### Crystals with the zinc-blende structure: calculated density and lattice parameter a

The values in this table were calculated, not taken from elsewhere: density and lattice parameter a for 7 crystals with the zinc-blende structure, from AM05 runs in VASP 6.6.1. The mean atomic mass was not a result of the calculations but followed from the formula.

```
crystal	density (g/cm³)	mean atomic mass (u)	a (Å)
GaF	3.34	44.4	5.61
BN	3.52	12.4	3.60
BeTe	5.10	68.3	5.62
InAs	5.54	94.9	6.10
CdTe	5.74	120.0	6.52
HgS	7.50	116.3	5.91
HgSe	7.91	139.8	6.17
```

The lattice parameter a ranged from 3.60 Å for BN up to 6.52 Å for CdTe. There was a general tendency for a higher mean atomic mass to go with a larger lattice parameter a. HgS and InAs did not fit this. The mean atomic mass of HgS was higher (116.3 u against 94.9 u), but its lattice parameter a was smaller, 5.91 Å against 6.10 Å.